The following table gives mean nearest-neighbour distance and surface energy for 7 films with (10-10) faces. The values were obtained from SevenNet-0 calculations performed with SevenNet 0.13.0.

| crystal | crystal structure | film | mean nearest-neighbour distance (Å) | surface energy (J/m²) |
|---|---|---|---|---|
| GeTe(10-10) | NiAs type | 14.7 Å | 2.915 | 0.212 |
| YGaPb(10-10) | P-62m | 6.6 Å | 2.948 | 0.747 |
| NiS(10-10) | NiAs type | 12.0 Å | 2.296 | 0.138 |
| MgZn2(10-10) | P6_3/mmc | 13.4 Å | 2.718 | 0.650 |
| HfN(10-10) | NiAs type | 5.4 Å | 2.205 | 1.850 |
| FeGe(10-10) | P6/mmm | 10.0 Å | 2.440 | 1.356 |
| SiPb(10-10) | wurtzite | 3.8 Å | 2.715 | 0.408 |

Within this set, the surface energy shows no consistent dependence on the mean nearest-neighbour distance.